The data set covers 11 crystals of space group P3m1. For each crystal it gives density and density of states near the Fermi level, calculated with revPBE using SIESTA.

```
crystal    density (g/cm³)  DOS within 0.2 eV of the Fermi level (states/eV per atom)
Si2GeSn               4.02                                                      0.204
InBP2                 4.13                                                      0.079
Al3NiAg               5.08                                                      0.200
GaBSb2                5.43                                                      0.068
Cd3SiS                5.83                                                      0.419
Zr2GeSn               6.23                                                      0.747
GeSnPb2               6.55                                                      0.226
Al3NiPt               7.22                                                      0.216
TaNbN2                9.39                                                      0.255
InAgAu2Sn            10.42                                                      0.356
CuAgIrRu             13.00                                                      0.824
```

The density ranges from 4.02 g/cm³ for Si2GeSn to 13.00 g/cm³ for CuAgIrRu. A higher density tends to go with a higher density of states near the Fermi level. GaBSb2 and Si2GeSn are one exception to this. The density of GaBSb2 is higher (5.43 g/cm³ against 4.02 g/cm³). Its density of states near the Fermi level is lower (0.068 states/eV per atom against 0.204 states/eV per atom). The 3 crystals that contain silver have a mean density of 9.50 g/cm³. The others have a mean of 6.10 g/cm³.